Calculated mean nearest-neighbour distance, surface energy and work function for films with (001) faces that contain tellurium

Below are 9 films with (001) faces that contain tellurium with their mean nearest-neighbour distance, surface energy and work function. All values were calculated in Quantum ESPRESSO at the PBE level.

| crystal | crystal structure | film | mean nearest-neighbour distance (Å) | surface energy (J/m²) | work function (eV) |
|---|---|---|---|---|---|
| ZrTe(001) | Pnma | 10.5 Å | 2.881 | 1.026 | 3.774 |
| CoTe2(001) | Pnnm | 7.8 Å | 2.451 | 0.541 | 4.618 |
| ReTeS(001) | F-43m | 5.1 Å | 2.467 | 0.499 | 4.740 |
| PdSbTe(001) | P2_13 | 10.0 Å | 2.689 | 0.381 | 4.532 |
| LaTe(001) | rock salt | 19.5 Å | 3.187 | 0.364 | 2.866 |
| CrTe(001) | rock salt | 8.6 Å | 2.808 | 0.311 | 3.876 |
| Nb4AlTe8(001) | F-43m | 16.9 Å | 2.704 | 0.247 | 4.784 |
| InTe(001) | rock salt | 6.3 Å | 3.045 | 0.107 | 4.345 |
| TeSe(001) | P4/mmm | 9.4 Å | 2.821 | 0.100 | 4.410 |

The largest mean nearest-neighbour distance in the table is that of LaTe(001) (3.187 Å), the smallest that of CoTe2(001) (2.451 Å). The work function broadly runs against the mean nearest-neighbour distance: a larger mean nearest-neighbour distance usually comes with a smaller work function. Against the trend, Nb4AlTe8(001) has a work function of 4.784 eV, larger than the 4.618 eV of CoTe2(001), even though its mean nearest-neighbour distance of 2.704 Å is larger than the 2.451 Å of CoTe2(001).